**Formation energy and elastic constant C33 across crystals of space group P4/mmm that contain sulfur**

What follows are the calculated formation energy and elastic constant C33 of 15 crystals of space group P4/mmm that contain sulfur. The method was PET-OMat-S, and the program was UPET.

| crystal | formation energy (eV/atom) | C33 (GPa) |
|---|---|---|
| NaSmS2 | -1.717 | 183.6 |
| KGdIr2S6 | -0.635 | 180.0 |
| Ge2SeS | -0.188 | 160.5 |
| Cu4As2S | 0.229 | 160.4 |
| GeSnTeS | -0.104 | 143.9 |
| Ge2TeS | -0.045 | 137.6 |
| Mg4As2S | -0.547 | 135.5 |
| PbSnS2 | -0.483 | 130.2 |
| Sn2TeS | -0.276 | 112.8 |
| NaLaSn2S6 | -0.750 | 98.6 |
| BaTi2Sb2S | -0.933 | 71.9 |
| Cd3SnTe2S2 | -0.317 | 69.2 |
| Ba2MnHgS4 | -1.199 | 52.1 |
| Hg3SnTe2S2 | -0.046 | 47.5 |
| Na4Mg2CS2 | -0.162 | 36.6 |

For this set of crystals, the formation energy does not track the elastic constant C33. On average, the formation energy is -0.876 eV/atom for the 3 crystals that contain sodium. For the rest, it is -0.379 eV/atom.